Crystals of four elements compared by Poisson's ratio and Young's modulus

Below are Poisson's ratio and Young's modulus of 16 crystals of four elements. None of the values is measured. They were computed in UPET with PET-OMAD-S. The mean atomic mass is not a calculated result. It follows from the formula.

| crystal | structure | mean atomic mass (u) | Poisson's ratio | Young's modulus (GPa) |
|---|---|---|---|---|
| Cd4P6ICl | C2 | 66.49 | 0.29 | 59.4 |
| Hf2SiGeO8 | Pmmm | 48.81 | 0.31 | 253.2 |
| Zn4TeSe2S | P3m1 | 72.39 | 0.31 | 68.9 |
| Ca4In4Sb3As | R3m | 88.32 | 0.20 | 68.9 |
| InAgTeSe | P1 | 107.32 | 0.33 | 63.4 |
| ScAl2InN4 | Cm | 33.72 | 0.32 | 173.3 |
| Zr2HfTiN4 | P-6m2 | 58.10 | 0.25 | 360.4 |
| ZrTiW2C4 | C2/m | 69.35 | 0.24 | 441.0 |
| YAlInN3 | C2/m | 45.45 | 0.25 | 254.4 |
| HfNbSiC | R3m | 77.87 | 0.35 | 154.1 |
| MgZn2TeSe2 | P3m1 | 73.43 | 0.33 | 50.8 |
| SrCuAuGe2 | I-4m2 | 98.68 | 0.38 | 52.7 |
| Cu2BiSbS4 | Pmn2_1 | 73.26 | 0.31 | 66.3 |
| HfNb2Mo3N6 | P-6m2 | 61.35 | 0.29 | 380.8 |
| Ba2CaWO6 | I4/m | 59.46 | 0.31 | 135.9 |
| Al2In2Sb3As | Fmm2 | 90.48 | 0.29 | 62.8 |

The highest Young's modulus belongs to ZrTiW2C4, at 441.0 GPa. The lowest belongs to MgZn2TeSe2, at 50.8 GPa. Sorting by Young's modulus roughly reverses the order by mean atomic mass. The crystals with a higher Young's modulus mostly show a lower mean atomic mass. The trend fails for ZrTiW2C4 and ScAl2InN4. By Young's modulus, ZrTiW2C4 is ahead: 441.0 GPa against 173.3 GPa. By mean atomic mass, the result is higher for ZrTiW2C4: 69.35 u against 33.72 u. A mean Young's modulus of 292.2 GPa holds for the 4 crystals that contain nitrogen. The remaining ones average 123.1 GPa.